### Table of formation energy and mean nearest-neighbour distance for crystals that contain carbon

This table gives calculated formation energy and mean nearest-neighbour distance for 11 crystals that contain carbon. The method is RPBE, and the program is VASP 6.6.1.

| crystal | structure | formation energy (eV/atom) | mean nearest-neighbour distance (Å) |
|---|---|---|---|
| WSiC2 | R3m | 0.265 | 1.948 |
| ZrSiC2 | P3m1 | -0.108 | 2.010 |
| SiC | WC type | 1.036 | 2.102 |
| TaVC2 | P-6m2 | -0.407 | 2.150 |
| Nb2W2CN | P4mm | -0.486 | 2.183 |
| NbW7C8 | Fm-3m | 0.154 | 2.194 |
| VWPC | R3m | -0.299 | 2.201 |
| Ta3NbC2 | P3m1 | -0.630 | 2.206 |
| Zr2Nb2CN | P4mm | -0.596 | 2.230 |
| TaNbC2 | P-6m2 | -0.525 | 2.249 |
| LuYIr6B3C | P-6m2 | -0.487 | 2.370 |

- The mean nearest-neighbour distance ranges from 1.948 Å for WSiC2 to 2.370 Å for LuYIr6B3C.
- The mean nearest-neighbour distance and the formation energy tend to move in opposite directions: a larger mean nearest-neighbour distance usually comes with a lower formation energy.
- LuYIr6B3C and Ta3NbC2 go against the tendency. With 2.370 Å against 2.206 Å, the mean nearest-neighbour distance of LuYIr6B3C is larger, while its formation energy, -0.487 eV/atom, is higher than that of Ta3NbC2, -0.630 eV/atom.
- The trend also fails for NbW7C8 relative to TaVC2. Although its mean nearest-neighbour distance is larger (2.194 Å versus 2.150 Å), NbW7C8 has a formation energy of 0.154 eV/atom, which is higher than the -0.407 eV/atom of TaVC2.
- For NbW7C8 and Ta3NbC2, the mean nearest-neighbour distances almost match at 2.194 Å and 2.206 Å, yet the formation energies are clearly apart, 0.154 eV/atom against -0.630 eV/atom.